The numbers below are calculated, not measured. They give shear modulus and longitudinal speed of sound for 14 crystals that contain oxygen, from SevenNet-0 runs in SevenNet 0.13.0. I didn't calculate the mean atomic mass. It's taken from the formula of each crystal.

| crystal | mean atomic mass (u) | shear modulus (GPa) | longitudinal speed of sound (km/s) |
|---|---|---|---|
| LiI3O8 (P-4) | 43 | 8.8 | 2.604 |
| NaLiH4Cl2O2 (Cmcm) | 14 | 10.3 | 4.391 |
| MgHg7O8 (P3m1) | 97 | 11.9 | 3.274 |
| Fe2TeSO8F2 (C2) | 31 | 29.1 | 4.668 |
| TaV2MoO8 (Cm) | 42 | 32.4 | 5.712 |
| SiO2 (Pna2_1) | 20 | 33.5 | 5.500 |
| BaSrCoNiO5 (Pmmm) | 47 | 38.9 | 5.223 |
| SiGeSn2O8 (I-4) | 39 | 43.2 | 6.206 |
| ZrCoO3 (R3c) | 40 | 50.0 | 6.221 |
| Li2ScInO4 (I-4m2) | 30 | 53.1 | 6.061 |
| CdAl2O4 (Cmcm) | 33 | 60.7 | 6.864 |
| MoTeO6 (P4mm) | 40 | 89.3 | 7.546 |
| ZrSiO4 (I4_1/amd) | 31 | 90.5 | 8.493 |
| BSbO4 (I4_1/amd) | 33 | 112.7 | 7.771 |

There is a rough trend. A higher shear modulus mostly comes with a higher longitudinal speed of sound. BaSrCoNiO5 and TaV2MoO8 go against this. BaSrCoNiO5 has the higher shear modulus of the two (38.9 GPa against 32.4 GPa), but its longitudinal speed of sound is lower: 5.223 km/s against 5.712 km/s. Group the crystals by whether they contain lithium. The 3 that do have a mean shear modulus of 24.1 GPa. The others come to 53.8 GPa. Of all these crystals, BSbO4 has the highest shear modulus and LiI3O8 the lowest. The values are 112.7 GPa and 8.8 GPa.